This table contains 8 crystals that contain calcium. Their minimum optical phonon frequency, density and maximum zone-centre phonon frequency without LO shift were not taken from experiment but calculated with PET-OMAD-S in UPET. The column for the mean atomic mass is derived from the chemical formula of each crystal.

| crystal | structure | min. optical phonon at Γ (cm⁻¹) | density (g/cm³) | max. phonon at Γ, no LO shift (cm⁻¹) | mean atomic mass (u) |
|---|---|---|---|---|---|
| CaRu2P2 | I4/mmm | 164 | 6.47 | 377.71 | 60.83 |
| CaMgC2O6 | R-3 | 143 | 2.88 | 1425.69 | 18.44 |
| CaAl2Se4 | I-4 | 77 | 3.84 | 382.29 | 58.56 |
| Ca2SbCl | P3m1 | 74 | 3.00 | 237.81 | 59.34 |
| CaHfCd2Sn4 | P4/mmm | 66 | 8.26 | 193.91 | 114.78 |
| CaMgZn4As4 | P2/m | 61 | 5.31 | 237.41 | 62.56 |
| Ca4Cu2PbBi | R-3m | 47 | 5.76 | 182.82 | 87.95 |
| Ca3Zn4P4 | Immm | −58 | 4.18 | 320.05 | 45.97 |

Of all entries, CaMgC2O6 has the highest maximum zone-centre phonon frequency without LO shift, at 1425.69 cm⁻¹, and Ca4Cu2PbBi the lowest, at 182.82 cm⁻¹. For most crystals in the table, a higher mean atomic mass is accompanied by a lower maximum zone-centre phonon frequency without LO shift. One deviation is found for CaRu2P2 and Ca2SbCl. The mean atomic mass is 60.83 u for CaRu2P2 and 59.34 u for Ca2SbCl, while the maximum zone-centre phonon frequency without LO shift is 377.71 cm⁻¹ and 237.81 cm⁻¹, so the maximum zone-centre phonon frequency without LO shift of CaRu2P2 is higher despite its higher mean atomic mass. The phonon frequencies are tabulated with imaginary values written as negative numbers. Any negative value therefore marks the structure as unstable in this form.